### Crystals of space group I4/mmm that contain oxygen, calculated minimum direct gap and effective electron mass

This table holds calculated minimum direct gap and effective electron mass of 8 crystals of space group I4/mmm that contain oxygen. Method: PBEsol, program: VASP.

<table>
<tr><th>crystal</th><th>minimum direct gap (eV)</th><th>electron mass (mₑ)</th></tr>
<tr><td>KAgO</td><td>1.68</td><td>0.54</td></tr>
<tr><td>Ba4ZrTiSn2O12</td><td>2.14</td><td>0.31</td></tr>
<tr><td>Sr3Ti2O7</td><td>2.16</td><td>0.57</td></tr>
<tr><td>Sn2Pb3O7</td><td>2.37</td><td>0.34</td></tr>
<tr><td>MgZn2O3</td><td>2.65</td><td>0.23</td></tr>
<tr><td>Ca2GeO4</td><td>3.75</td><td>0.43</td></tr>
<tr><td>Ba3Y2O5F2</td><td>3.76</td><td>0.44</td></tr>
<tr><td>Ba3Sc2O5F2</td><td>4.14</td><td>0.72</td></tr>
</table>

Of all crystals here, Ba3Sc2O5F2 has the largest effective electron mass and MgZn2O3 the smallest. Between the minimum direct gap and the effective electron mass of these crystals no clear connection appears.